Calculated effective electron mass and band gap for crystals that contain strontium

Below are 11 crystals that contain strontium. For each, the table gives effective electron mass and band gap, calculated with PBE in Quantum ESPRESSO 7.5.

```
crystal            structure  electron mass (mₑ)  band gap (eV)
Sr2LiReO6              Fm-3m               0.964            1.8
SrZrO3                I4/mcm               0.696            3.7
Sr3Ti2SnO9            P4/mmm               0.647            1.9
SrSc2B2O7                R32               0.628            4.5
KSrCO3F                P-6m2               0.618            4.1
SrH2                fluorite               0.500            0.9
BaSrSO                   R3m               0.495            2.3
Ba2SrHf3O9            P4/mmm               0.490            3.7
SrHfO3      cubic perovskite               0.488            3.8
CsSrF3      cubic perovskite               0.473            6.3
SrMgTeSe                 R3m               0.169            1.8
```

No clear link between band gap and effective electron mass appears here.